The table below lists the gap between filled and empty levels, maximum shift of a host atom and outward shift of the neighbours of 15 point defects in crystals that contain oxygen. All values were calculated with PBEsol in VASP.

```
crystal,crystal structure,defect,gap between filled and empty levels (eV),max. shift of a host atom (Å),mean outward shift of neighbours (Å)
MgZnCdO3,P2_1/m,"Zn-on-Mg antisite, cell of 24 atoms",0.70,0.03,0.0
MgScGaO4,R3m,"Sc-on-Mg antisite, cell of 28 atoms",0.00,0.08,0.0
SiO2,rutile,"O vacancy, cell of 23 atoms",3.59,0.08,-0.1
LuPO4,I4_1/amd,"Lu vacancy, cell of 35 atoms",0.00,0.09,0.1
MgGa2O4,Imma,"Mg vacancy, cell of 27 atoms",0.00,0.13,0.1
Si3Bi4O12,I-43d,"Si-on-Bi antisite, cell of 38 atoms",1.65,0.21,-0.1
CrFeO3,R32,"Cr vacancy, cell of 39 atoms",0.00,0.21,0.2
MgZnCd2O4,Pm,"Zn-on-Cd antisite (site 1 of 2), cell of 32 atoms",0.52,0.22,-0.2
MgZnO2,Cm,"O vacancy (site 2 of 6), cell of 35 atoms",1.61,0.29,0.0
LuAlO3,R3c,"Lu vacancy, cell of 39 atoms",0.00,0.29,0.2
Na2AlGaO4,Pc,"Ga vacancy, cell of 31 atoms",0.33,0.33,0.2
Cu8SO3,P-42m,"O vacancy (site 2 of 2), cell of 23 atoms",0.56,0.35,-0.3
AlGaO3,Cm,"O vacancy (site 5 of 6), cell of 29 atoms",2.75,0.42,-0.1
AlAuO2,P6_3/mmc,"O vacancy, cell of 31 atoms",1.18,0.94,-0.2
CaCO3,R-3c,"C vacancy, cell of 29 atoms",3.00,1.07,-0.5
```

Looking down the table, one sees that the outward shift of the neighbours mostly runs opposite to the gap between filled and empty levels: crystals with a larger gap between filled and empty levels usually have a smaller outward shift of the neighbours. The trend does not hold for the O vacancy in SiO2 and the O vacancy in Cu8SO3. Although the O vacancy in SiO2 has the larger gap between filled and empty levels of the two (3.59 eV against 0.56 eV), its outward shift of the neighbours is larger than that of the O vacancy in Cu8SO3 (−0.1 Å against −0.3 Å). The tendency is broken again by the O vacancy in MgZnO2 and the Zn-on-Cd antisite in MgZnCd2O4. For the O vacancy in MgZnO2 we find a larger gap between filled and empty levels than for the Zn-on-Cd antisite in MgZnCd2O4, namely 1.61 eV against 0.52 eV, and yet an outward shift of the neighbours of 0.0 Å, which is larger than the −0.2 Å found for the Zn-on-Cd antisite in MgZnCd2O4.